The table lists density and formation energy for 13 crystals of three elements. All values were calculated with MACE-MPA-0 in MACE.

```
crystal    structure  density (g/cm³)  formation energy (eV/atom)
Mn3FeIr12      Im-3m             18.6                     -0.1501
HfTiN2        P4/nmm              9.8                     -1.7859
NiPdGe      P6_3/mmc              9.5                     -0.2447
InPd2Sb         Pmma              8.9                     -0.4654
Ba2Zr7O16        R-3              5.7                     -3.4395
Ge3SnSe4       Pm-3m              5.7                     -0.2502
BaLiBi         P-6m2              5.6                     -0.7917
Al7CoCu4        Cmm2              4.9                     -0.1253
MgCd2Se3       I-4m2              4.6                     -0.8389
Mg3PbS4        Pm-3m              4.1                     -1.0396
Ti3Al8Mo        Imm2              4.0                     -0.3689
TiSi5N8         R-3m              4.0                     -0.9806
Al3BAs4         Amm2              3.8                     -0.2064
```

Knowing the density of a crystal here says little about its formation energy. The density spans from 3.8 g/cm³ for Al3BAs4 to 18.6 g/cm³ for Mn3FeIr12.